### Point defects in crystals that contain silicon and their computed distance to the site's neighbours and substitution energy

Here we have 12 point defects in crystals that contain silicon. Their distance to the site's neighbours and substitution energy were computed with MACE-MPA-0, using MACE 0.3.16.

| crystal | crystal structure | defect | mean distance to neighbours (Å) | substitution energy (eV) |
|---|---|---|---|---|
| ZrSiO4 | I4_1/a | In-doped, cell of 60 atoms | 2.0412 | 5.637 |
| CoSi | P2_13 | In-doped, cell of 32 atoms | 2.6622 | 4.817 |
| SiO2 | P4_2/mnm | Ge-doped, cell of 24 atoms | 1.8828 | 3.119 |
| Al2SiO5 | Pnnm | Ga-doped, cell of 32 atoms | 2.0248 | 3.021 |
| W2MoSi5Ge | Cm | In-doped, cell of 36 atoms | 2.7164 | 1.996 |
| WSi2 | P6_222 | As-doped, cell of 27 atoms | 2.6690 | 1.513 |
| CoSi2 | I4/mmm | Zn-doped, +1% biaxial strain in the (001) plane, cell of 24 atoms | 2.3998 | 0.967 |
| Si7Ge5 | Cm | Sb-doped, cell of 24 atoms | 2.5905 | 0.518 |
| Si3Ge4Sn2C | Imm2 | Al-doped, cell of 30 atoms | 2.4629 | 0.042 |
| Si7C | Pmm2 | In-doped, cell of 32 atoms | 2.6021 | -0.373 |
| WMoSi4 | P2 | Ta-doped, cell of 36 atoms | 2.6401 | -0.546 |
| SiC | P6_3mc | N-doped, cell of 48 atoms | 1.9465 | -0.948 |

- The largest distance to the site's neighbours in the table belongs to In-doped W2MoSi5Ge (2.7164 Å), the smallest to Ge-doped SiO2 (1.8828 Å).
- Knowing the distance to the site's neighbours of a crystal here tells you little about its substitution energy.
- For In-doped CoSi the distance to the site's neighbours is 2.6622 Å, for Ta-doped WMoSi4 it is 2.6401 Å, which is nearly the same. The substitution energy, however, is 4.817 eV for In-doped CoSi and -0.546 eV for Ta-doped WMoSi4.